## Mean nearest-neighbour distance, ionisation energy and electron affinity of single layers

The following data cover 6 single layers. For each crystal they give the mean nearest-neighbour distance, ionisation energy and electron affinity, calculated with PBE+D3 in GPAW 26.7.0.

| crystal | mean nearest-neighbour distance (Å) | ionisation energy (eV) | electron affinity (eV) |
|---|---|---|---|
| AlN | 1.81 | 5.32 | 2.425 |
| AlBSb2 | 2.26 | 4.82 | 4.216 |
| GaN | 1.89 | 5.32 | 3.430 |
| SnI2 | 3.21 | 5.91 | 3.835 |
| CdI2 | 3.02 | 6.31 | 3.870 |
| BN | 1.45 | 5.82 | 1.156 |

Where the electron affinity is larger, the mean nearest-neighbour distance is usually larger as well. One exception concerns AlBSb2 and SnI2. Of the two, AlBSb2 has the larger electron affinity, at 4.216 eV compared with 3.835 eV. Its mean nearest-neighbour distance of 2.26 Å is nevertheless smaller than the 3.21 Å found for SnI2. SnI2 shows the largest mean nearest-neighbour distance in the table, with 3.21 Å. BN lies at the other end, with 1.45 Å.